# Computed mean nearest-neighbour distance, density and maximum zone-centre phonon frequency without LO shift for crystals that contain mercury

This table gives calculated values, not measured ones: the mean nearest-neighbour distance, density and maximum zone-centre phonon frequency without LO shift of 6 crystals that contain mercury, obtained with SCAN in VASP. The calculations do not produce the mean atomic mass. It comes directly from the chemical formula.

```json
[
  {"crystal": "HgTe", "structure": "zinc blende", "mean nearest-neighbour distance (Å)": 2.8102, "mean atomic mass (u)": 164.1, "density (g/cm³)": 7.98, "max. phonon at Γ, no LO shift (cm⁻¹)": 91.9},
  {"crystal": "SrHg", "structure": "CsCl type", "mean nearest-neighbour distance (Å)": 3.4076, "mean atomic mass (u)": 144.1, "density (g/cm³)": 7.86, "max. phonon at Γ, no LO shift (cm⁻¹)": 94.6},
  {"crystal": "HgSe", "structure": "zinc blende", "mean nearest-neighbour distance (Å)": 2.6643, "mean atomic mass (u)": 139.8, "density (g/cm³)": 7.97, "max. phonon at Γ, no LO shift (cm⁻¹)": 105.2},
  {"crystal": "HgS", "structure": "zinc blende", "mean nearest-neighbour distance (Å)": 2.5560, "mean atomic mass (u)": 116.3, "density (g/cm³)": 7.51, "max. phonon at Γ, no LO shift (cm⁻¹)": 145.4},
  {"crystal": "HgO", "structure": "zinc blende", "mean nearest-neighbour distance (Å)": 2.2613, "mean atomic mass (u)": 108.3, "density (g/cm³)": 10.10, "max. phonon at Γ, no LO shift (cm⁻¹)": 174.9},
  {"crystal": "HgS", "structure": "wurtzite", "mean nearest-neighbour distance (Å)": 2.5534, "mean atomic mass (u)": 116.3, "density (g/cm³)": 7.51, "max. phonon at Γ, no LO shift (cm⁻¹)": 292.6}
]
```

Crystals with a higher mean atomic mass mostly have a larger mean nearest-neighbour distance as well. Counter to this tendency, the mean nearest-neighbour distance of HgTe (2.8102 Å) is smaller than that of SrHg (3.4076 Å), even though the mean atomic mass of HgTe is higher (164.1 u vs 144.1 u). SrHg has the largest mean nearest-neighbour distance in the table, at 3.4076 Å, and HgO the smallest, at 2.2613 Å. With only one element exchanged down its group, the mean nearest-neighbour distance grows step by step: HgO 2.2613 Å, HgS (zinc blende) 2.5560 Å, HgSe 2.6643 Å, HgTe 2.8102 Å.